## Calculated band gaps of crystals of space group Pa-3

For 15 crystals of space group Pa-3, the band gaps were computed at the HSE06 level with VASP. The results are collected in the table. Prior to these calculations, all structures were relaxed using r2SCAN. No calculation is required for the mean atomic mass, which is determined by the formula.

| crystal | band gap (eV) | mean atomic mass (u) |
|---|---|---|
| HfTe2 | 0.000 | 144.56 |
| PdSe2 | 0.000 | 88.12 |
| CoS2 | 0.000 | 41.02 |
| PdS2 | 0.000 | 56.85 |
| PdAs2 | 0.000 | 85.42 |
| GeP2 | 0.000 | 44.86 |
| PdP2 | 0.358 | 56.12 |
| AlAs | 1.018 | 50.95 |
| PtP2 | 1.685 | 85.68 |
| FeS2 | 2.369 | 39.99 |
| CdO2 | 3.160 | 48.14 |
| MgH2 | 3.599 | 8.77 |
| GeN2 | 3.877 | 33.55 |
| ZnO2 | 4.395 | 32.46 |
| MgO2 | 6.292 | 18.77 |

- The mean band gap amounts to 4.616 eV among the 3 crystals that contain oxygen and to 1.076 eV among the rest.
- The mean atomic mass is mostly lower where the band gap is larger.
- An exception is formed by PtP2 and CoS2: the band gap of PtP2 (1.685 eV) is larger than that of CoS2 (0.000 eV), yet its mean atomic mass (85.68 u) is higher than that of CoS2 (41.02 u).